## Calculated density and shortest interatomic distance of crystals that contain arsenic

The following table holds calculated density and shortest interatomic distance for 9 crystals that contain arsenic. The calculations used PBEsol and were run in the unnamed plane-wave code. The mean atomic mass requires no calculation of the crystal. It follows from the formula alone.

```
crystal,density (g/cm³),mean atomic mass (u),shortest distance (Å)
ScAs (rock salt),5.0,60,2.705
TiAs (CsCl type),6.5,61,2.729
VAs (CsCl type),7.5,63,2.622
CoAs (Pnma),8.7,67,2.278
Nb2AsC (P6_3/mmc),8.1,68,2.212
NbAs (CsCl type),8.7,84,2.754
ZrRuAs (P-62m),9.2,89,2.515
SnAs (rock salt),6.9,97,2.857
TaAs (CsCl type),13.2,128,2.752
```

In most cases, where the density is higher, the mean atomic mass is higher too. Compare CoAs and SnAs: the first has the higher density, 8.7 g/cm³ against 6.9 g/cm³, but its mean atomic mass is lower, 67 u against 97 u.

That SnAs is less dense than CoAs although its atoms are heavier is explained by the space they occupy. Each atom of SnAs takes 23.3 Å³, each atom of CoAs only 12.8 Å³. For VAs 7.5 g/cm³, NbAs 8.7 g/cm³, TaAs 13.2 g/cm³, the density increases each time the changing element is replaced by the one below it in the group.